Formation energies for a set of crystals that contain tin

We calculated the formation energies for 16 crystals that contain tin and collected the results in the table below. The method was PBEsol, and the program was SIESTA 5.4.2. Note for beginners: the mean atomic mass was obtained from the chemical formula alone, not from the calculations.

<table>
<tr><th>crystal</th><th>mean atomic mass (u)</th><th>formation energy (eV/atom)</th></tr>
<tr><td>Si9GeSn2 (P31m)</td><td>46.9</td><td>0.0992</td></tr>
<tr><td>YNb2V4Sn6 (C222)</td><td>91.6</td><td>-0.2814</td></tr>
<tr><td>ZnSnBiP (I2_12_12_1)</td><td>106.0</td><td>0.0604</td></tr>
<tr><td>ZrSnSe2S2 (Cc)</td><td>72.0</td><td>-0.9238</td></tr>
<tr><td>MgSnAs2 (Ima2)</td><td>73.2</td><td>-0.1245</td></tr>
<tr><td>SiGe2Sn (R3m)</td><td>73.0</td><td>0.0795</td></tr>
<tr><td>TiAl3WSn (Fdd2)</td><td>71.9</td><td>0.0711</td></tr>
<tr><td>Ge4Sn2Pb3C (R3m)</td><td>116.2</td><td>0.4819</td></tr>
<tr><td>Sn2PbTe3 (P-3m1)</td><td>137.9</td><td>-0.3400</td></tr>
<tr><td>Ge4Sn (I-4m2)</td><td>81.8</td><td>0.0340</td></tr>
<tr><td>MgZnSn2O6 (Cm)</td><td>42.3</td><td>-1.9108</td></tr>
<tr><td>In2AuSn2 (I4mm)</td><td>132.8</td><td>-0.0371</td></tr>
<tr><td>GeSn3Se3S5 (P1)</td><td>68.8</td><td>-0.3900</td></tr>
<tr><td>AuRhSn2 (P-3m1)</td><td>134.3</td><td>-0.2937</td></tr>
<tr><td>SnP3 (R-3m)</td><td>52.9</td><td>-0.0601</td></tr>
<tr><td>Ba3RuSn2O9 (P-3m1)</td><td>59.6</td><td>-2.2589</td></tr>
</table>

In this set of crystals, the formation energy told us little about the mean atomic mass. We saw no clear pattern between them. The formation energy was highest for Ge4Sn2Pb3C at 0.4819 eV/atom and lowest for Ba3RuSn2O9 at -2.2589 eV/atom.